### Calculated mean nearest-neighbour distance and surface energy for films that contain phosphorus

Calculated with PET-OMat-S+D3(BJ) in UPET, the mean nearest-neighbour distance and surface energy of 10 films that contain phosphorus are collected in the table below.

| crystal | crystal structure | film | mean nearest-neighbour distance (Å) | surface energy (J/m²) |
|---|---|---|---|---|
| Hf2P2S(11-20) | P-3m1 | 5.6 Å | 2.42 | 1.08 |
| Na3PS4(001) | I-43m | 6.9 Å | 2.33 | 0.47 |
| Al2GaAsP2(11-20) | P3m1 | 3.9 Å | 2.33 | 0.86 |
| Al4As3P(010) | Cm | 9.9 Å | 2.39 | 0.92 |
| Hf4P4C(100) | I4/mmm | 6.8 Å | 2.39 | 1.07 |
| AlGa3As2P2(010) | Cm | 5.9 Å | 2.38 | 0.98 |
| TaNbP2(100) | Imm2 | 5.0 Å | 2.46 | 3.29 |
| Al5As2P3(11-20) | R3m | 7.9 Å | 2.36 | 1.04 |
| Ga2AsP(11-20) | R3m | 4.0 Å | 2.35 | 0.74 |
| Al2Ga3P5(11-20) | R3m | 7.8 Å | 2.34 | 1.08 |

Where the mean nearest-neighbour distance is larger, the surface energy is usually higher too. Al4As3P(010) and Al2Ga3P5(11-20) run against this tendency: Al4As3P(010) has the larger mean nearest-neighbour distance (2.39 Å against 2.34 Å), yet its surface energy is lower, 0.92 J/m² against 1.08 J/m².